The 13 crystals that contain aluminium in the table below were calculated with r2SCAN+D3(BJ) in VASP 6.6.1, and for each we give the transverse speed of sound, longitudinal speed of sound and density.

| crystal | structure | transverse speed of sound (km/s) | longitudinal speed of sound (km/s) | density (g/cm³) |
|---|---|---|---|---|
| AlGaIn2Sb4 | Pmm2 | 2.3 | 4.05 | 5.344 |
| Al2Au | antifluorite | 2.4 | 4.88 | 7.808 |
| Al3InSb2As2 | Amm2 | 2.7 | 4.89 | 4.529 |
| AlSb | zinc blende | 2.8 | 4.89 | 4.239 |
| Al4Sb3As | P-43m | 2.9 | 5.12 | 4.156 |
| Al4Ga2Sb3As3 | Pm | 2.9 | 5.10 | 4.519 |
| Al2SbAs | P-4m2 | 3.1 | 5.39 | 4.046 |
| Al4Ga2Sb3P3 | Pm | 3.2 | 5.57 | 4.024 |
| Al3BSb2As2 | Amm2 | 3.2 | 5.52 | 4.358 |
| AlIn3N4 | P-43m | 3.3 | 6.27 | 6.330 |
| AlAs | zinc blende | 3.5 | 6.10 | 3.749 |
| AlP | zinc blende | 4.7 | 8.28 | 2.378 |
| AlP | Pa-3 | 4.8 | 8.09 | 2.590 |

Of all the entries, Al2Au reaches the highest density (7.808 g/cm³), while AlP (zinc blende) has the lowest density (2.378 g/cm³). The transverse speed of sound and the density largely run against each other here: a higher transverse speed of sound usually comes with a lower density. AlIn3N4 and AlSb run against this pattern. AlIn3N4 has the higher transverse speed of sound (3.3 km/s vs. 2.8 km/s), and still its density, 6.330 g/cm³, is higher than the 4.239 g/cm³ found for AlSb. Splitting the table, we find a mean density of 2.997 g/cm³ for the 3 crystals that contain phosphorus and of 4.908 g/cm³ for all others. The density grows steadily along AlP (zinc blende) 2.378 g/cm³, AlAs 3.749 g/cm³, AlSb 4.239 g/cm³, as one element is replaced by the next one down its group.